For 10 crystals of space group Cm, the table gives Poisson's ratio, maximum zone-centre phonon frequency without LO shift and mean nearest-neighbour distance. The values come from PET-MAD-S 1.6 calculations that I run in UPET.

| crystal | Poisson's ratio | max. phonon at Γ, no LO shift (cm⁻¹) | mean nearest-neighbour distance (Å) |
|---|---|---|---|
| In2BAsP2 | 0.2717 | 663 | 2.208 |
| Zr3NbMo2N6 | 0.2509 | 597 | 2.209 |
| Si4GeSn3 | 0.2717 | 419 | 2.490 |
| Al5Ga3Sb4As4 | 0.2683 | 401 | 2.524 |
| W2MoSi3Ge3 | 0.1789 | 394 | 2.601 |
| Mg5Zn3Se4S4 | 0.3223 | 383 | 2.442 |
| Mg10TeSe8S | 0.3340 | 351 | 2.562 |
| GaIn2As2P | 0.2762 | 335 | 2.465 |
| MgIn2As | 0.3631 | 262 | 2.759 |
| Cd6Te5Se | 0.3500 | 164 | 2.766 |

Crystals with a higher maximum zone-centre phonon frequency without LO shift mostly have a lower Poisson's ratio, though not without exception. In2BAsP2 and W2MoSi3Ge3 go against this: In2BAsP2 has the higher maximum zone-centre phonon frequency without LO shift (663 cm⁻¹ against 394 cm⁻¹), yet its Poisson's ratio is higher, 0.2717 against 0.1789. Al5Ga3Sb4As4 has a Poisson's ratio of 0.2683 and W2MoSi3Ge3 one of 0.1789, although their maximum zone-centre phonon frequency without LO shift is almost the same (401 cm⁻¹ and 394 cm⁻¹).

Calculations of this kind cannot show that all of these crystals can be made. Some of them exist only on paper.